Calculated degree of spin polarisation near the Fermi level, mean nearest-neighbour distance and net spin moment per atom of crystals of two elements

We report the degree of spin polarisation near the Fermi level, mean nearest-neighbour distance and net spin moment per atom of 9 crystals of two elements, calculated at the WC level with SIESTA 5.4.2.

| crystal | structure | degree of spin polarisation (%) | mean nearest-neighbour distance (Å) | net moment per atom (μB) |
|---|---|---|---|---|
| FeCo3 | Cu3Au type | 65 | 2.477 | 1.839 |
| FeNi | P4/mmm | 42 | 2.479 | 1.632 |
| Fe2Ni | cubic Laves | 27 | 2.414 | 1.618 |
| FeNi | R-3m | 58 | 2.479 | 1.599 |
| CoCu | CsCl type | 69 | 2.424 | 0.737 |
| CrO2 | P4_2/mnm | 100 | 1.884 | 0.667 |
| FeGe | P2_13 | 71 | 2.355 | 0.542 |
| TiAu | CsCl type | 26 | 2.793 | 0.445 |
| Cu2F3 | R-3c | 99 | 2.064 | 0.196 |

The mean nearest-neighbour distance and the degree of spin polarisation near the Fermi level broadly move in opposite directions: where the former is larger, the latter is usually lower. One exception is FeCo3 relative to Fe2Ni. The mean nearest-neighbour distance is 2.477 Å for FeCo3 and 2.414 Å for Fe2Ni, but the degree of spin polarisation near the Fermi level of FeCo3, 65 %, is higher than the 27 % of Fe2Ni.